Computed values of ionisation energy, electron affinity and minimum direct gap for films that contain oxygen

In the table that follows, 11 films that contain oxygen are listed together with their ionisation energy, electron affinity and minimum direct gap, as calculated with RPBE in SIESTA 5.4.2. All calculations were performed on structures that had been relaxed with PBE beforehand.

```
crystal         crystal structure    film  ionisation energy (eV)  electron affinity (eV)  minimum direct gap (eV)
ZrO2(010)                  P2_1/c  10.5 Å                   3.257                     1.0                      2.3
LiCuO(110)                 I4/mmm   6.0 Å                   3.902                     2.1                      1.8
LaGaO3(11-20)                R-3c   5.6 Å                   5.492                     2.5                      3.1
Sc2TiSiO7(010)                 Cm   8.8 Å                   6.068                     2.3                      3.8
SiO2(100)                  C222_1  13.1 Å                   6.407                     5.0                      1.5
ScTaO4(001)                  P2/c   5.1 Å                   6.536                     3.6                      3.0
Si2N2O(110)                Cmc2_1   9.4 Å                   6.564                     3.0                      3.8
LiGeBO4(100)                  I-4   4.6 Å                   6.754                     2.9                      3.9
HfSiO4(001)                I4_1/a   7.9 Å                   7.190                     2.6                      4.7
ZrSiO4(110)              I4_1/amd   7.1 Å                   7.543                     3.5                      4.2
Ga2O3(11-20)                  R-3   7.6 Å                   7.551                     5.4                      2.2
```

Crystals with a higher ionisation energy tend to have a larger electron affinity as well. The tendency does not hold for HfSiO4(001) and SiO2(100). Here HfSiO4(001) has the higher ionisation energy (7.190 eV, against 6.407 eV for SiO2(100)), but its electron affinity, 2.6 eV, is smaller than the 5.0 eV found for SiO2(100). A further exception is provided by LiGeBO4(100) and ScTaO4(001). The higher ionisation energy is found for LiGeBO4(100) (6.754 eV against 6.536 eV), yet its electron affinity of 2.9 eV is smaller than the 3.6 eV obtained for ScTaO4(001). For ZrSiO4(110) and Ga2O3(11-20) the ionisation energy is practically the same, 7.543 eV against 7.551 eV. The electron affinity, however, is 3.5 eV in the one case and 5.4 eV in the other. At one end of the range lies Ga2O3(11-20), with an electron affinity of 5.4 eV, and at the other end lies ZrO2(010), with an electron affinity of 1.0 eV.